Table lists 9 crystals that contain arsenic with longitudinal speed of sound, estimated Vickers hardness and mean nearest-neighbour distance, calculated with MACE-MPA-0+D3(BJ) in MACE.

```json
[
  {"crystal": "Al3Ga2InAs5P", "structure": "Cm", "longitudinal speed of sound (km/s)": 5.3, "estimated Vickers hardness (GPa)": 5.14, "mean nearest-neighbour distance (Å)": 2.43},
  {"crystal": "Ga4Sb2AsP", "structure": "Pm", "longitudinal speed of sound (km/s)": 4.6, "estimated Vickers hardness (GPa)": 5.14, "mean nearest-neighbour distance (Å)": 2.46},
  {"crystal": "GaIn3AsP3", "structure": "Pm", "longitudinal speed of sound (km/s)": 4.7, "estimated Vickers hardness (GPa)": 4.29, "mean nearest-neighbour distance (Å)": 2.48},
  {"crystal": "Ga3In2As5", "structure": "Cm", "longitudinal speed of sound (km/s)": 4.2, "estimated Vickers hardness (GPa)": 3.89, "mean nearest-neighbour distance (Å)": 2.50},
  {"crystal": "In3As2P", "structure": "Cmc2_1", "longitudinal speed of sound (km/s)": 4.3, "estimated Vickers hardness (GPa)": 3.75, "mean nearest-neighbour distance (Å)": 2.58},
  {"crystal": "In8As5P3", "structure": "P2", "longitudinal speed of sound (km/s)": 4.3, "estimated Vickers hardness (GPa)": 3.55, "mean nearest-neighbour distance (Å)": 2.59},
  {"crystal": "AlGaIn2Sb3As", "structure": "Pm", "longitudinal speed of sound (km/s)": 3.9, "estimated Vickers hardness (GPa)": 3.18, "mean nearest-neighbour distance (Å)": 2.62},
  {"crystal": "GaIn4Sb3As2", "structure": "Cm", "longitudinal speed of sound (km/s)": 3.6, "estimated Vickers hardness (GPa)": 2.87, "mean nearest-neighbour distance (Å)": 2.64},
  {"crystal": "In5Sb2As2P", "structure": "Imm2", "longitudinal speed of sound (km/s)": 3.7, "estimated Vickers hardness (GPa)": 2.78, "mean nearest-neighbour distance (Å)": 2.64}
]
```

The highest longitudinal speed of sound belongs to Al3Ga2InAs5P (5.3 km/s) and the lowest to GaIn4Sb3As2 (3.6 km/s). In most rows a higher longitudinal speed of sound goes with a smaller mean nearest-neighbour distance. Exception: In8As5P3 has the higher longitudinal speed of sound (4.3 km/s vs 4.2 km/s for Ga3In2As5), but its mean nearest-neighbour distance is larger (2.59 Å vs 2.50 Å).